Values of densities of states near the Fermi level across crystals of space group P2/m

This table holds the densities of states near the Fermi level for 9 crystals of space group P2/m. None of it is measured: the numbers were computed with PBEsol, using SIESTA. Before these calculations, all structures had been relaxed with PBE+D3(BJ). The mean atomic mass is not a calculated result. It follows directly from the formula.

```
crystal,DOS within 0.2 eV of the Fermi level (states/eV per atom),mean atomic mass (u)
HfSnSe4,0.230,102.2
ZrSnSe4,0.245,87.6
TiSnSe4,0.299,80.4
ZrPtTe2Se2,0.327,116.6
ZrSnTe2Se2,0.378,103.8
HfTaTe4,0.489,145.0
CoNiO4,0.513,30.3
ZrWTe2Se2,0.557,114.7
VSnSe4,0.560,80.9
```

Knowing the mean atomic mass of a crystal here does not tell you much about its density of states near the Fermi level.